## Table of volume per atom, density and density of states near the Fermi level for crystals of three elements

For this report I calculated the volume per atom, density and density of states near the Fermi level of 9 crystals of three elements with PBE, using GPAW, and the results are collected in the table. I did not calculate the mean atomic mass, since it can be worked out from the chemical formula alone. With PBE, calculated volumes tend to be slightly too large, so the densities come out slightly too low.

```
crystal    structure  volume per atom (Å³)  density (g/cm³)  DOS within 0.2 eV of the Fermi level (states/eV per atom)  mean atomic mass (u)
Zr2Al3In3      P-4m2                19.991              6.3                                                      0.523                  76.0
Hf4InAg         C2/m                21.653             12.0                                                      0.528                 156.1
MnAl2W        P4/mmm                14.513              8.4                                                      0.626                  73.2
Li2AlAg        F-43m                15.759              3.9                                                      0.328                  37.2
CoCuSn2       Pmn2_1                17.157              8.7                                                      0.498                  90.0
Si6GeC            Pm                17.996              2.9                                                      0.082                  31.6
Hf2CN           Pmmn                12.224             13.0                                                      0.193                  95.7
V2AlC       P6_3/mmc                12.099              4.8                                                      0.576                  35.2
Co3Ni2Pd5       P3m1                13.387             10.2                                                      1.340                  82.6
```

In general I found that a higher density goes together with a higher mean atomic mass, but not in every case. For MnAl2W and Zr2Al3In3, the relation is reversed. The density of MnAl2W is higher (8.4 g/cm³ against 6.3 g/cm³), but its mean atomic mass is lower (73.2 u against 76.0 u).

Density is the mean atomic mass divided by the volume per atom. For Zr2Al3In3 the volume per atom is 19.991 Å³, and for MnAl2W it is 14.513 Å³. This is why Zr2Al3In3 is less dense than MnAl2W, even though its atoms are heavier. At the top of the range for density is Hf2CN with 13.0 g/cm³, and at the bottom is Si6GeC with 2.9 g/cm³. I split the table into the 4 crystals that contain aluminium and the rest. The first group has a mean density of 5.8 g/cm³, the second one of 9.4 g/cm³.